# Point defects in crystals that contain nitrogen: distance to the site's neighbours, change in volume per atom and maximum atomic spin moment

This table holds calculated distance to the site's neighbours, change in volume per atom and maximum atomic spin moment for 15 point defects in crystals that contain nitrogen. The method was PBEsol, and the program VASP.

```
crystal    crystal structure                                                              defect  mean distance to neighbours (Å)  change in volume (%)  max. spin moment of an atom (μB)
Ge3Sn3N8                R-3m                                          In-doped, cell of 28 atoms                           2.0985                   3.3                              0.09
Li3BN2              I4_1/amd                                           C-doped, cell of 24 atoms                           1.4485                   2.9                              0.28
Sc5InN6                P-3m1                                          Mn-doped, cell of 36 atoms                           2.1538                  -1.8                              2.27
NaNO2                   Imm2                                           F-doped, cell of 32 atoms                           1.8908                   0.6                              0.46
AlInB4N6                  Cm                                          Ge-doped, cell of 36 atoms                           1.8527                   3.9                              0.05
ZrTiVN3                 P3m1                                                            8.33% Cl                           2.4174                   5.3                              0.69
Zr2N2O                  Immm                        25% V, +3% biaxial strain in the (100) plane                           1.9922                  -4.9                              0.90
Mg2GeSnN4                 Pc                                                              25% Cu                           2.0567                  -1.4                              0.47
Si3Ge3N8                 P-6                                                             12.5% C                           1.8446                   2.9                              0.35
AlN                 P6_3/mmc                                           C-doped, cell of 48 atoms                           1.9963                   0.8                              0.23
MgGeN2                  P3m1  Fe-doped, +2% biaxial strain in the (0001) plane, cell of 36 atoms                           1.7230                  -0.8                              2.85
VMoN2                   P3m1                                                              25% Fe                           2.1174                   0.5                              2.67
Al3B4N7                  R3m                                                             4.76% C                           1.5375                   0.6                              0.29
Al2GaInN4              P-42m                                          Pb-doped, cell of 32 atoms                           2.2734                   3.5                              0.12
Y2Sc2AlN5                R3m                                                             6.67% C                           2.3120                   0.9                              0.24
```

A larger change in volume per atom mostly goes together with a smaller maximum atomic spin moment in this table. An exception is found in ZrTiVN3 with 8.33% Cl and C-doped AlN: the change in volume per atom of ZrTiVN3 with 8.33% Cl is larger (5.3 % against 0.8 %), but its maximum atomic spin moment of 0.69 μB is larger than the 0.23 μB of C-doped AlN. The largest maximum atomic spin moment in the table is that of Fe-doped MgGeN2, at 2.85 μB, and the smallest is that of Ge-doped AlInB4N6, at 0.05 μB. The 5 crystals that contain aluminium have a mean maximum atomic spin moment of 0.19 μB. The others have a mean of 1.10 μB.